# Calculated density and mean nearest-neighbour distance of crystals that contain rhenium

The density and mean nearest-neighbour distance of 14 crystals that contain rhenium were obtained from MACE-MPA-0 calculations performed with MACE 0.3.16 and are collected in the table. The column for the mean atomic mass is given by the formula and does not depend on the calculations.

```
crystal        structure  density (g/cm³)  mean atomic mass (u)  mean nearest-neighbour distance (Å)
RuRe                P3m1           16.486                 143.6                                2.690
NbRe                Cmmm           14.256                 139.6                                2.734
CdRe3Ge2          P6/mmm           12.413                 136.0                                2.629
MgHf2CdFe4Re4         P1           12.993                 121.8                                2.647
GaCo2Re          Heusler           12.425                  93.4                                2.532
CoReSi2             P2_1           10.077                  75.3                                2.349
ReSnS4              Imma            5.494                  72.2                                2.444
Re2WO9             P-3m1            6.992                  58.4                                1.896
Sr2CoReO6           I4/m            6.624                  51.6                                2.087
Re2MoO9            P-3m1            6.114                  51.0                                1.889
ReWMoO9             P2/m            5.453                  50.8                                1.907
Li2IrReO6            R-3            7.870                  48.8                                1.940
Sr2LiReO6           I4/m            6.101                  46.4                                2.062
Sr3ReH7         P6_3/mmc            4.479                  41.5                                2.053
```

A tendency is observed for the mean atomic mass to be higher where the density is higher. A departure from this tendency is seen for Li2IrReO6 and ReSnS4. Although the density of Li2IrReO6 (7.870 g/cm³) is higher than that of ReSnS4 (5.494 g/cm³), its mean atomic mass is lower, at 48.8 u against 72.2 u.

The volume per atom of ReSnS4 is 21.82 Å³, against 10.30 Å³ for Li2IrReO6. Because density is the mean atomic mass divided by the volume per atom, this larger volume makes ReSnS4 the less dense crystal, even though its atoms are the heavier. A mean density of 6.526 g/cm³ is obtained for the 6 crystals that contain oxygen, compared with 11.078 g/cm³ for the rest. Although CdRe3Ge2 and GaCo2Re have almost equal densities (12.413 g/cm³ and 12.425 g/cm³), a clear difference in the mean atomic mass is found, with 136.0 u against 93.4 u. Among the crystals listed, the density is highest for RuRe, at 16.486 g/cm³, and lowest for Sr3ReH7, at 4.479 g/cm³.